## Table of mean nearest-neighbour distance and density for crystals of three elements

For 13 crystals of three elements, the mean nearest-neighbour distance and density were calculated with PET-OMAD-S, using UPET, and are given below. The column of mean atomic mass was derived from the formulas alone.

| crystal | structure | mean atomic mass (u) | mean nearest-neighbour distance (Å) | density (g/cm³) |
|---|---|---|---|---|
| GePbTe2 | Pm | 133.76 | 2.89 | 7.182 |
| NaAlPt3 | P6/mmm | 127.04 | 2.60 | 12.553 |
| KHgSb | P6_3mc | 120.48 | 3.01 | 5.236 |
| ZnSn2Te3 | P-3m1 | 114.27 | 3.00 | 6.811 |
| LaAl2Pd2 | P4/nmm | 81.14 | 2.68 | 7.013 |
| Cd3SeS2 | Imm2 | 80.05 | 2.54 | 5.150 |
| Ba3CaS4 | Pm-3m | 72.54 | 3.11 | 4.023 |
| Sc2CuRu | P4/mmm | 63.63 | 2.76 | 6.551 |
| GaIn2N3 | Cmc2_1 | 56.90 | 2.02 | 6.748 |
| Ga6AsP5 | P3m1 | 54.01 | 2.36 | 4.370 |
| WMoO5 | Cmmm | 51.40 | 1.86 | 4.879 |
| Ga3InN4 | P3m1 | 47.50 | 1.97 | 6.369 |
| Sc2GeS4 | I4/mmm | 41.54 | 2.56 | 3.551 |

The mean atomic mass tended to follow the density. Crystals whose density was higher generally showed a higher mean atomic mass. One counterexample was Ga3InN4, whose density of 6.369 g/cm³ was higher than that of Ba3CaS4, at 4.023 g/cm³. Its mean atomic mass, 47.50 u, was nevertheless lower than the 72.54 u found for Ba3CaS4.

Ba3CaS4 was less dense than Ga3InN4 despite its heavier atoms. Its volume per atom of 29.94 Å³, against 12.39 Å³ for Ga3InN4, accounted for this. KHgSb and Cd3SeS2 had nearly the same density, 5.236 g/cm³ and 5.150 g/cm³, but clearly different mean atomic masses, 120.48 u and 80.05 u. The density ranged from 3.551 g/cm³ for Sc2GeS4 to 12.553 g/cm³ for NaAlPt3.